Films that contain oxygen: minimum direct gap and ionisation energy

This table contains 13 films that contain oxygen together with their minimum direct gap and ionisation energy, each calculated with PBEsol as implemented in GPAW.

| crystal | crystal structure | film | minimum direct gap (eV) | ionisation energy (eV) |
|---|---|---|---|---|
| MgZn2O3(110) | – | 9 Å, Mg at the surface | 0.8 | 4.33 |
| ZrTiO4(010) | P2/c | 11.0 Å | 2.8 | 5.82 |
| HfTiO4(100) | – | 8 Å, O at the surface | 3.3 | 6.89 |
| NaVO3(001) | C2/c | 11.1 Å | 3.0 | 6.86 |
| MgO(11-20) | wurtzite | 8.3 Å | 3.1 | 5.66 |
| YNbO4(010) | P2/c | 10.8 Å | 3.3 | 7.07 |
| Hf5Se2O8(100) | – | 12 Å, Se at the surface | 0.4 | 5.29 |
| Ca4SbPO(100) | I4mm | 9.1 Å | 0.3 | 2.64 |
| Mg2SnO4(100) | Pbam | 7.8 Å | 1.9 | 6.55 |
| MgTa2O6(110) | Pmn2_1 | 8.9 Å | 3.0 | 8.29 |
| ZrCu2WO6(11-20) | R-3 | 7.8 Å | 1.0 | 5.63 |
| HfSnO4(010) | P2_1/c | 9.6 Å | 2.5 | 7.88 |
| SiO2(100) | P4_12_12 | 5.0 Å | 5.8 | 8.55 |

For most pairs of crystals in the table, the one with the higher ionisation energy also has the larger minimum direct gap. Although the ionisation energy of HfSnO4(010) (7.88 eV) is higher than that of MgO(11-20) (5.66 eV), the minimum direct gap of HfSnO4(010) (2.5 eV) is smaller than that of MgO(11-20) (3.1 eV). A further exception is MgTa2O6(110): its ionisation energy of 8.29 eV is higher than that of HfTiO4(100) (6.89 eV), yet its minimum direct gap of 3.0 eV is smaller than that of HfTiO4(100) (3.3 eV). The minimum direct gap ranges from 0.3 eV for Ca4SbPO(100) to 5.8 eV for SiO2(100).